# Calculated work function and density of states near the Fermi level for films that contain germanium

Computed values of the work function and density of states near the Fermi level are given for 15 films that contain germanium. We used optB86b-vdW within VASP 6.6.1. All structures had been relaxed with PBE before these calculations.

```
crystal          crystal structure                     film  work function (eV)  DOS within 0.2 eV of the Fermi level (states/eV per atom)
TiTaSi2Ge2(100)                 C2                    8.6 Å               4.510                                                       0.57
TiTaSiGe(010)                   Cm                    7.1 Å               4.436                                                       0.80
CaSiGe(11-20)                  R3m                   11.8 Å               3.285                                                       0.22
MnCoGe(11-20)             P6_3/mmc                    8.2 Å               4.815                                                       0.88
TiTaNbGe6(001)                   –  14 Å, Ti at the surface               4.325                                                       0.69
TaNbWGe6(001)                    –   14 Å, W at the surface               4.796                                                       0.53
CaCo2Ge2(101)               I4/mmm                    3.7 Å               4.807                                                       1.01
WMoSi2Ge2(100)                   –   8 Å, Ge at the surface               4.601                                                       0.57
Ta2NbGe6(001)                    –  14 Å, Ta at the surface               4.564                                                       0.66
Si2GeC(11-20)                 P3m1                    5.3 Å               5.249                                                       0.53
NiRuSiGe(001)               P2_1/m                   19.4 Å               4.664                                                       0.39
WSiGe(110)                    I4mm                    9.3 Å               4.570                                                       0.63
CoGe(100)                     C2/m                   11.6 Å               4.652                                                       0.75
HfTaNbGe6(001)                   –  14 Å, Hf at the surface               4.056                                                       0.52
CoPtSiGe(100)                 P2_1                    9.6 Å               4.824                                                       0.55
```

We find no clear trend between the work function and the density of states near the Fermi level.